Single layers that contain bromine compared by band gap and ionisation energy

The table below gathers 15 single layers that contain bromine and gives their band gap and ionisation energy, all calculated with PBE in GPAW. Before these calculations, the crystal structures had been relaxed with a different method, PBEsol.

```
crystal,band gap (eV),ionisation energy (eV)
GeBr2,2.3,6.128
Pb2BrN,1.0,5.696
MgMnBr4,2.0,5.872
MnCdBr2Cl2,1.9,6.099
MnCdBr3Cl,1.7,5.964
MoTe4Br,1.0,5.016
MgZnBr4,3.9,7.162
MgHgBr4,2.3,6.871
MnCdBr4,1.6,5.907
GeIBr,2.0,5.654
MgCdBr4,3.7,7.193
Ge2IBr3,2.1,5.850
CrBr2Cl,1.7,6.212
TiCrBr6,0.2,4.961
CrBr3,1.7,6.145
```

There is a general trend linking the two properties. Crystals whose band gap is larger mostly have an ionisation energy that is higher too. Not every crystal follows suit. Although Ge2IBr3 exceeds CrBr2Cl in band gap, with 2.1 eV against 1.7 eV, its ionisation energy of 5.850 eV is lower than that of CrBr2Cl, which is 6.212 eV.

The 4 crystals in the table that contain magnesium have a mean band gap of 3.0 eV, compared with 1.6 eV for the rest. The band gap spans a range from 0.2 eV for TiCrBr6 up to 3.9 eV for MgZnBr4.